### Results for crystals of two elements, maximum zone-centre phonon frequency without LO shift, mean nearest-neighbour distance and minimum optical phonon frequency

The table below lists the maximum zone-centre phonon frequency without LO shift, mean nearest-neighbour distance and minimum optical phonon frequency of 11 crystals of two elements, all calculated with SevenNet-l3i5 in SevenNet 0.13.0.

```
crystal    structure  max. phonon at Γ, no LO shift (cm⁻¹)  mean nearest-neighbour distance (Å)  min. optical phonon at Γ (cm⁻¹)
LiSi           Fd-3m                                 364.4                                2.701                          -141.77
Pd2Si       P6_3/mmc                                 329.8                                2.559                          -123.25
Al2Co           Cmmm                                 470.1                                2.486                           -96.05
Si7Sn5          P3m1                                 410.8                                2.522                            31.88
NaCd2    cubic Laves                                 169.3                                3.181                            40.66
YIn3      Cu3Au type                                  99.1                                3.291                            59.61
TiAl           P-3m1                                 346.6                                2.797                            78.69
HfRh3     Cu3Au type                                 190.6                                2.795                            93.61
Co4Pd           Cmcm                                 290.9                                2.414                           104.59
NiPd            Pmmn                                 257.3                                2.522                           109.09
SiC             R-3m                                 860.0                                1.771                           230.96
```

Crystals with a higher maximum zone-centre phonon frequency without LO shift tend to have a smaller mean nearest-neighbour distance, though the trend is not strict. This does not hold for LiSi and Co4Pd: the maximum zone-centre phonon frequency without LO shift of LiSi is higher (364.4 cm⁻¹ compared with 290.9 cm⁻¹), but its mean nearest-neighbour distance is larger, 2.701 Å against 2.414 Å. TiAl and NiPd also go against the trend: TiAl has the higher maximum zone-centre phonon frequency without LO shift (346.6 cm⁻¹ against 257.3 cm⁻¹), yet its mean nearest-neighbour distance is larger, at 2.797 Å compared with 2.522 Å for NiPd. YIn3 has the largest mean nearest-neighbour distance in the table at 3.291 Å, while SiC has the smallest at 1.771 Å.

In the phonon table, any negative frequency should be read as an imaginary one. An imaginary frequency means the structure is not stable in this form.